### Calculated mean nearest-neighbour distance and formation energy of crystals that contain silver

This table gives calculated values, not measured ones: the mean nearest-neighbour distance and formation energy of 10 crystals that contain silver, obtained with PET-OMAD-S in UPET 0.3.1. The formula alone fixes the mean atomic mass, so this column is not a calculated result.

```
crystal     structure  mean nearest-neighbour distance (Å)  formation energy (eV/atom)  mean atomic mass (u)
Al4Ag          I4/mmm                                2.823                      -0.027                  43.2
ZnAg        CsCl type                                2.698                      -0.072                  86.6
MgSc2AlAg4     P4/nmm                                2.826                      -0.327                  71.6
CsAgPb2I6      P4/mmm                                3.293                      -0.590                 141.7
Mg5Zn5AgAu         Pm                                2.748                      -0.027                  62.8
Rb2AgBiCl6      Fm-3m                                2.859                      -1.330                  70.0
Ag2AuSb2         Aea2                                2.740                       0.132                 131.2
Li4CuAg3S4      I-42m                                2.467                      -0.686                  45.3
Ag3AsS4         I-42m                                2.327                      -0.071                  65.8
In5Ag9           P3m1                                2.899                       0.067                 110.4
```

We find no clear link between the mean atomic mass and the formation energy in this set. The highest formation energy belongs to Ag2AuSb2 (0.132 eV/atom), the lowest to Rb2AgBiCl6 (-1.330 eV/atom).